Crystals of space group Pm-3m: elastic constant C44 and Debye temperature

For 11 crystals of space group Pm-3m we compute the elastic constant C44 and Debye temperature with r2SCAN+rVV10, using VASP, and collect the results in the table below. We derive the mean atomic mass from the formula alone, not from the calculations.

| crystal | C44 (GPa) | mean atomic mass (u) | elastic Debye temperature (K) |
|---|---|---|---|
| NbO | 125 | 54.5 | 671.7 |
| Ca3PN | 50 | 33.0 | 554.9 |
| Hf3NbO8 | 79 | 63.0 | 530.9 |
| HfRh3B | 96 | 99.6 | 428.3 |
| Sc3PbB | 65 | 70.6 | 427.1 |
| TiO | 33 | 31.9 | 403.2 |
| Ca3BiN | 55 | 68.6 | 381.0 |
| LaRh3B | 53 | 91.7 | 355.2 |
| Y3InO | 54 | 79.5 | 348.8 |
| Fe4N | 7 | 47.5 | 274.1 |
| La3InO | 39 | 109.5 | 272.6 |

The elastic constant C44 spans a range from 7 GPa for Fe4N to 125 GPa for NbO. On the whole, the elastic constant C44 grows with the Debye temperature, although the trend admits exceptions. One exception concerns Ca3PN and Sc3PbB: Ca3PN has the higher Debye temperature, 554.9 K compared with 427.1 K, but its elastic constant C44, 50 GPa, is lower than the 65 GPa of Sc3PbB. Likewise, TiO reaches a higher Debye temperature than Y3InO (403.2 K versus 348.8 K) and still has a lower elastic constant C44, with 33 GPa against 54 GPa. For the 3 crystals that contain nitrogen, the elastic constant C44 averages 37 GPa. The remaining crystals average 68 GPa.